Each row is one of 16 crystals of space group P-43m, and the columns give its volume per atom and density as calculated with PBE using the unnamed code.

| crystal | volume per atom (Å³) | density (g/cm³) |
|---|---|---|
| Pd4B | 14.8 | 9.8 |
| Bi4Te3 | 39.3 | 7.4 |
| Sn4H | 23.8 | 6.6 |
| LiMo3O4 | 11.6 | 6.4 |
| AlBiO4 | 13.6 | 6.1 |
| Be4PtGe3 | 15.6 | 6.0 |
| MgZn3Te4 | 30.7 | 4.9 |
| Be4TeSe3 | 18.6 | 4.5 |
| Si4Se3 | 20.0 | 4.2 |
| Sr3Sc4Ta | 33.1 | 3.9 |
| CaGe4N | 25.1 | 3.8 |
| Sr4O3 | 26.7 | 3.5 |
| Be3NiS4 | 15.0 | 3.0 |
| TiB4 | 10.5 | 2.9 |
| Si7C | 17.5 | 2.5 |
| K4CuPb | 71.5 | 1.7 |

The volume per atom does not follow the density in any clear way here. The density of a crystal equals its mean atomic mass over its volume per atom. If these are in u and Å³, a factor of 1.6605 converts the ratio to g/cm³. Among these crystals, K4CuPb has the lowest density (1.7 g/cm³) and Pd4B the highest (9.8 g/cm³).